Results on mean nearest-neighbour distance and formation energy for crystals of three elements

The table below lists the mean nearest-neighbour distance and formation energy of 14 crystals of three elements, as calculated with PBEsol in VASP 6.6.1.

```
crystal   structure  mean nearest-neighbour distance (Å)  formation energy (eV/atom)
ZnGeO2           Pm                               1.9071                       -1.22
TaNb2N3        P3m1                               1.9708                       -0.92
CdSiB4         Pmmm                               2.0154                        0.52
ScTiN2         P3m1                               2.1485                       -2.03
Ti4SiN3    P6_3/mmc                               2.1496                       -1.67
Zr3HfC4        Cmmm                               2.3215                       -0.96
Si3Sn3P8        P-6                               2.3333                        0.19
MnFeNi         P3m1                               2.3684                        0.01
Cu6Sb3As       R-3m                               2.4269                        0.25
Fe3Ni8Pt       C2/m                               2.4657                       -0.09
Re2WMo5       P-4m2                               2.5573                        0.01
ZrHf3Se8      P-4m2                               2.6531                       -1.05
SnPb5S6        C2/m                               2.9087                       -0.53
BaMg2Sb2     P4/nmm                               3.0190                       -0.62
```

The formation energy ranges from -2.03 eV/atom for ScTiN2 to 0.52 eV/atom for CdSiB4. Within this set of crystals, the mean nearest-neighbour distance gives no reliable indication of the formation energy. Zr3HfC4 and Si3Sn3P8 have nearly the same mean nearest-neighbour distance (2.3215 Å and 2.3333 Å) but clearly different values of formation energy (-0.96 eV/atom and 0.19 eV/atom). Averaged over the 3 crystals that contain nitrogen, the formation energy is -1.54 eV/atom. For the remaining crystals the mean is -0.32 eV/atom.